**Formation energy, volume per atom and density across crystals of space group P4/mmm**

We look at 9 crystals of space group P4/mmm. Their formation energy, volume per atom and density were calculated with SevenNet-0. The code was SevenNet 0.13.0.

| crystal | formation energy (eV/atom) | volume per atom (Å³) | density (g/cm³) |
|---|---|---|---|
| BaCaRu2O6 | -1.7248 | 12.761 | 6.188 |
| ScAlN2 | -1.4555 | 10.129 | 4.096 |
| K2TaNbS6 | -0.9423 | 22.768 | 3.971 |
| Y2Ga8Co | -0.4984 | 18.254 | 6.571 |
| AlRu2Mo | -0.4277 | 14.278 | 9.452 |
| Al2CoCuRu2 | -0.2859 | 12.997 | 8.061 |
| NbCo2Ni | -0.1776 | 12.279 | 9.110 |
| FeNi | -0.0564 | 11.299 | 8.416 |
| Mn2FeCo | 0.0123 | 11.244 | 8.294 |

Compare formation energy and density. In most cases, the crystal with the higher formation energy also has the higher density. Compare Mn2FeCo with AlRu2Mo. Mn2FeCo has the higher formation energy: 0.0123 eV/atom against -0.4277 eV/atom. Its density is lower, though: 8.294 g/cm³ against 9.452 g/cm³. The density ranges from 3.971 g/cm³ for K2TaNbS6 to 9.452 g/cm³ for AlRu2Mo.